# The maximum atomic spin moment, Fermi velocity and degree of spin polarisation near the Fermi level of crystals of two elements compared

The maximum atomic spin moment, Fermi velocity and degree of spin polarisation near the Fermi level of 7 crystals of two elements were calculated with optB88-vdW in SIESTA 5.4.2, and the results are collected in the following table. We start from structures that had already been relaxed with PBE. The mean atomic mass is fixed by the formula, so it is not among the calculated results.

| crystal | max. spin moment of an atom (μB) | mean Fermi velocity (×10⁵ m/s) | degree of spin polarisation (%) | mean atomic mass (u) |
|---|---|---|---|---|
| CoRu (Cmmm) | 1.62 | 3.262 | 22.6 | 80.0 |
| MnB2 (P6/mmm) | 1.82 | 4.691 | 1.0 | 25.5 |
| FeIr3 (Cu3Au type) | 2.74 | 3.216 | 32.1 | 158.1 |
| Fe3Pt (P2/m) | 2.77 | 3.588 | 56.9 | 90.7 |
| FeNi3 (Cu3Au type) | 2.91 | 3.230 | 60.0 | 58.0 |
| FeRh (CsCl type) | 3.15 | 2.931 | 79.9 | 79.4 |
| FePt3 (Cu3Au type) | 3.28 | 3.080 | 34.8 | 160.3 |

Of all the crystals in the table, FePt3 has the largest maximum atomic spin moment, 3.28 μB, and CoRu the smallest, 1.62 μB. Broadly speaking, the crystals with a higher degree of spin polarisation near the Fermi level are also those with a larger maximum atomic spin moment, though the link is a tendency rather than a rule. One exception is FeNi3 compared with FePt3. Its degree of spin polarisation near the Fermi level of 60.0 % exceeds the 34.8 % of FePt3, while its maximum atomic spin moment of 2.91 μB is smaller than the 3.28 μB of FePt3.